### How crystals that contain lead differ in mean nearest-neighbour distance and band gap

The table below lists the mean nearest-neighbour distance and band gap of 11 crystals that contain lead, all calculated with revTPSS in VASP.

| crystal | structure | mean nearest-neighbour distance (Å) | band gap (eV) |
|---|---|---|---|
| BaZr2PbO6 | Amm2 | 2.1902 | 3.40 |
| Si3PbC4 | P3m1 | 1.9122 | 0.24 |
| CdPbTeSe | P3m1 | 2.8258 | 0.81 |
| Ba3PbO | Pm-3m | 2.9596 | 0.00 |
| ZnPbTeSe | P3m1 | 2.6723 | 0.62 |
| CaPb3 | Cu3Au type | 3.4583 | 0.00 |
| SnPb4S5 | I4/mmm | 2.9303 | 0.00 |
| CaMoPb2O6 | Fm-3m | 2.1562 | 1.74 |
| PbSnS2 | P4/mmm | 2.9420 | 0.00 |
| PbTiO3 | cubic perovskite | 2.1385 | 1.65 |
| HgPbTeSe | P3m1 | 2.8417 | 0.20 |

By and large, the larger the band gap, the smaller the mean nearest-neighbour distance. The tendency has exceptions, among them BaZr2PbO6 and Si3PbC4. Although the band gap of BaZr2PbO6 is larger, at 3.40 eV against 0.24 eV, its mean nearest-neighbour distance is larger: 2.1902 Å against 1.9122 Å. The 4 crystals that contain oxygen have a mean band gap of 1.70 eV, the others one of 0.27 eV.